Listed here are 7 crystals of four elements and their formation energy and volume per atom, each value calculated by SIESTA with RPBE.

```
crystal,formation energy (eV/atom),volume per atom (Å³)
RbLaZr2O6 (P4/mmm),-3.20,14.81
ZrSi2SnO8 (Immm),-2.12,10.68
ZrHfAsC (P3m1),-0.81,16.69
LaAlAu3Ge (P2/m),-0.54,21.33
TiTaNbAl9 (Fmm2),-0.38,16.10
Co2PdRuSi8 (P4/mmm),-0.29,14.59
KAgMo2C2 (P-6m2),0.48,16.27
```

Volume per atom is largest for LaAlAu3Ge (21.33 Å³) and smallest for ZrSi2SnO8 (10.68 Å³). No clear relation between volume per atom and formation energy shows in this table. RbLaZr2O6 and Co2PdRuSi8 have nearly equal volume per atom (14.81 Å³, 14.59 Å³) but clearly different formation energy (-3.20 eV/atom, -0.29 eV/atom). Crystals that contain zirconium (3 of them) average 14.06 Å³ in volume per atom. The others average 17.07 Å³.